**Computed formation energy, volume per atom and density of states near the Fermi level for a set of crystals of space group P2_1/m**

I calculated the formation energy, volume per atom and density of states near the Fermi level of 12 crystals of space group P2_1/m with r2SCAN, using the unnamed plane-wave code, and the values are collected below. The mean atomic mass requires no calculation beyond the formula itself.

| crystal | mean atomic mass (u) | formation energy (eV/atom) | volume per atom (Å³) | DOS within 0.2 eV of the Fermi level (states/eV per atom) |
|---|---|---|---|---|
| AgMo | 101.91 | 0.43 | 16.47 | 0.492 |
| WMo | 139.90 | 0.00 | 15.78 | 0.461 |
| Ti2CoCu | 54.55 | -0.08 | 13.79 | 0.988 |
| Ti2NiCu | 54.49 | -0.23 | 13.74 | 0.667 |
| Ti2CuRu | 65.09 | -0.23 | 14.71 | 0.836 |
| Ti2CuIr | 87.88 | -0.40 | 14.84 | 0.884 |
| CoPtSiGe | 88.68 | -0.46 | 13.90 | 0.178 |
| PdPtSiGe | 100.55 | -0.53 | 15.66 | 0.273 |
| InBiS2 | 96.98 | -0.56 | 25.97 | 0.142 |
| HfTaSi2 | 103.90 | -0.64 | 15.95 | 0.383 |
| CaSb2 | 94.53 | -0.72 | 29.41 | 0.161 |
| ZrHfSi2 | 81.47 | -0.92 | 17.29 | 0.220 |

- The formation energy and the density of states near the Fermi level tend to go together: a higher formation energy mostly comes with a higher density of states near the Fermi level.
- This does not hold for WMo and Ti2CuIr. With 0.00 eV/atom against -0.40 eV/atom, WMo has the higher formation energy, yet its density of states near the Fermi level is lower: 0.461 states/eV per atom against 0.884 states/eV per atom.
- CoPtSiGe likewise does not follow the tendency when compared with HfTaSi2. Its formation energy is higher (-0.46 eV/atom versus -0.64 eV/atom), but its density of states near the Fermi level is lower (0.178 states/eV per atom versus 0.383 states/eV per atom).
- Averaged over the 4 crystals that contain copper, the density of states near the Fermi level is 0.844 states/eV per atom, against 0.289 states/eV per atom for the rest.